Each row is one of 19 crystals that contain selenium. The columns give the density, formation energy, minimum direct gap and mean nearest-neighbour distance. These are calculated values, obtained with PBE in VASP.

| crystal | structure | density (g/cm³) | formation energy (eV/atom) | minimum direct gap (eV) | mean nearest-neighbour distance (Å) |
|---|---|---|---|---|---|
| MgIn4CdSe8 | F-43m | 5.34 | -0.6247 | 0.38 | 2.6951 |
| Sn2Pb5Se2S5 | R3m | 6.91 | -0.5102 | 0.16 | 2.9977 |
| RuTeSe | Pmn2_1 | 8.09 | -0.3435 | 0.84 | 2.5513 |
| Ca2SeSO6 | Pmn2_1 | 3.24 | -2.0044 | 4.35 | 1.7867 |
| Mg5TeSe2S2 | R3m | 2.94 | -1.2104 | 1.34 | 2.5406 |
| Zr2Pb2Se5S | Amm2 | 5.34 | -0.9086 | 0.26 | 2.6761 |
| Pb6TeSe5 | P3m1 | 6.44 | -0.4683 | 0.91 | 3.0560 |
| Mg3HgSe2S2 | Cm | 3.99 | -1.0404 | 1.29 | 2.5310 |
| BaSe | rock salt | 4.81 | -2.0839 | 2.20 | 3.3425 |
| ScAgSe2 | R-3m | 5.78 | -1.0415 | 1.43 | 2.7811 |
| Zn2TeSe | P-4m2 | 5.29 | -0.5642 | 0.86 | 2.5529 |
| MgZnCd2Se2S2 | Fmm2 | 4.36 | -0.8206 | 1.26 | 2.4735 |
| Mg6TeSe2S3 | P3m1 | 2.81 | -1.2483 | 1.37 | 2.5235 |
| Cd8Se3S5 | P3m1 | 4.90 | -0.6232 | 0.60 | 2.5943 |
| Cd2SeSO8 | Pm | 4.66 | -1.1004 | 2.45 | 1.7000 |
| ZnPb3Se4 | R-3m | 7.67 | -0.4910 | 0.26 | 2.9688 |
| Mg6Te2SeS3 | P3m1 | 2.94 | -1.1624 | 1.39 | 2.5553 |
| CsScTeSe | Fmmm | 4.11 | -1.3079 | 1.81 | 2.9384 |
| MgZnCd2Se4 | Pm | 4.76 | -0.7845 | 1.00 | 2.5672 |

Among these crystals, the minimum direct gap of Ca2SeSO6 is largest, at 4.35 eV. The minimum direct gap of Sn2Pb5Se2S5 is smallest, at 0.16 eV. The table shows a trend. Where the minimum direct gap is larger, the formation energy is mostly lower. Pb6TeSe5 is an exception. Its minimum direct gap is larger than that of Zr2Pb2Se5S (0.91 eV against 0.26 eV). Yet its formation energy is higher: -0.4683 eV/atom against -0.9086 eV/atom. The 4 crystals that contain lead have a mean minimum direct gap of 0.40 eV. The others have a mean of 1.50 eV.